# Table of bulk modulus and density, crystals of space group R3

The table lists the bulk modulus and density of 11 crystals of space group R3, calculated with SevenNet-l3i5 in SevenNet 0.13.0.

| crystal | bulk modulus (GPa) | density (g/cm³) |
|---|---|---|
| Ni6IrRuSi6Ge2 | 154 | 7.97 |
| Cd2BiSbO6 | 104 | 7.57 |
| LiAgBi2O6 | 65 | 7.38 |
| ZnCdSn2O6 | 130 | 6.67 |
| CdSbO3 | 103 | 6.63 |
| Li2TaNbSe6 | 38 | 5.59 |
| KNaTaNbO6 | 137 | 5.47 |
| ZrTiMn2O6 | 148 | 4.78 |
| SrCa3Sc2Ru2O12 | 142 | 4.57 |
| VAl6GaO12 | 227 | 4.29 |
| Ba3Mg2ZnB3O9F3 | 79 | 4.26 |

Li2TaNbSe6 sits at the bottom in bulk modulus with 38 GPa. VAl6GaO12 sits at the top with 227 GPa. No clear relation between the bulk modulus and the density is seen in this table.

Caveat: makeability is not tested here, and some of these crystals exist only on paper.